### Crystals of space group Pm: effective electron mass and band gap

The table lists the effective electron mass and band gap of 6 crystals of space group Pm, all calculated with LDA in VASP. All crystals were taken in structures that had already been relaxed with PBE+D3(BJ).

| crystal | electron mass (mₑ) | band gap (eV) |
|---|---|---|
| Sb4Se3SI4 | 0.297 | 1.190 |
| Ir2Br3Cl3 | 1.248 | 1.078 |
| As4Se3SI4 | 0.223 | 0.910 |
| Bi4Se3SI4 | 0.293 | 1.336 |
| ScSb3Te4Se2 | 0.262 | 0.404 |
| ZrHfSn2S8 | 0.711 | 0.707 |

The band gaps did not follow the effective electron masses in any clear way. Of the crystals in the table, 3 contain iodine. Their band gap averaged 1.145 eV, whereas the others averaged 0.730 eV. Of the crystals in the table, Bi4Se3SI4 had the largest band gap, at 1.336 eV, and ScSb3Te4Se2 the smallest, at 0.404 eV.